The table lists bulk modulus, longitudinal speed of sound and transverse speed of sound for 11 crystals that contain aluminium, all calculated at the PET-OMat-S level with UPET.

```
crystal            bulk modulus (GPa)  longitudinal speed of sound (km/s)  transverse speed of sound (km/s)
AlP (zinc blende)                82.0                               7.945                             4.543
Mg3AlSi8 (R-3m)                  62.0                               6.871                             3.948
InAlN2 (P-4m2)                  152.3                               6.948                             3.868
AlMoC2 (P-6m2)                  208.2                               7.669                             3.783
TiAlAg (P6_3/mmc)               106.5                               5.446                             3.001
AlGa2SbP2 (P3m1)                 61.9                               5.184                             2.962
Al4NiPtIr2 (Pm)                 180.1                               5.033                             2.616
AlFePtRh (Pmmm)                 183.1                               4.969                             2.520
AlGa4Sb5 (I-4)                   46.7                               4.145                             2.440
TaAl2Ni (I4/mmm)                139.1                               4.627                             1.829
La3AlB (Pm-3m)                   45.0                               3.616                             1.793
```

- The transverse speed of sound mostly follows the longitudinal speed of sound: the higher the one, the higher the other, with some exceptions.
- Not every pair fits. AlMoC2 has 7.669 km/s for the longitudinal speed of sound and Mg3AlSi8 has 6.871 km/s, but the transverse speed of sound of AlMoC2 (3.783 km/s) is lower than that of Mg3AlSi8 (3.948 km/s).
- At 7.945 km/s, the longitudinal speed of sound of AlP is the highest in the set, while La3AlB sits at the bottom with 3.616 km/s.